Computed values of change in volume per atom and maximum atomic spin moment for point defects in crystals that contain germanium

For each of 11 point defects in crystals that contain germanium, we calculated the change in volume per atom and maximum atomic spin moment with PBE, using GPAW, and the results are collected in the table below.

```
crystal     crystal structure                      defect  change in volume (%)  max. spin moment of an atom (μB)
Co2Ni2SiGe                 Pm                      25% Au                  6.94                             0.262
Mg2SiGeN4                  Pc   S-doped, cell of 32 atoms                  4.43                             0.126
Si5GeN8                    Pm                     6.25% C                  1.31                             0.233
Ge3N4                   I-43d                     6.25% C                  1.04                             0.237
GeO2                 P4_2/mnm   N-doped, cell of 24 atoms                  0.87                             0.304
Si3GeO8                  Cmmm                     6.25% N                  0.75                             0.296
SiGe                    P-6m2  Mn-doped, cell of 36 atoms                  0.37                             3.122
Si3Ge4Sn                 P3m1  Mn-doped, cell of 32 atoms                  0.26                             3.277
Hf4Co7Ge6               Im-3m                    12.5% Nb                 -0.55                             0.261
Ru4Si3Ge                   R3                    6.25% Mn                 -0.68                             1.080
NiPdGe                 P4/nmm                      25% Fe                 -1.64                             2.143
```

If you sort the table by maximum atomic spin moment, you will find that a larger maximum atomic spin moment generally means a smaller change in volume per atom. One exception is worth pointing out: N-doped GeO2 has a larger maximum atomic spin moment than Hf4Co7Ge6 with 12.5% Nb (0.304 μB against 0.261 μB), but its change in volume per atom is larger, 0.87 % compared with -0.55 %. Co2Ni2SiGe with 25% Au stands out with the largest change in volume per atom in the table (6.94 %), while the smallest change in volume per atom belongs to NiPdGe with 25% Fe (-1.64 %).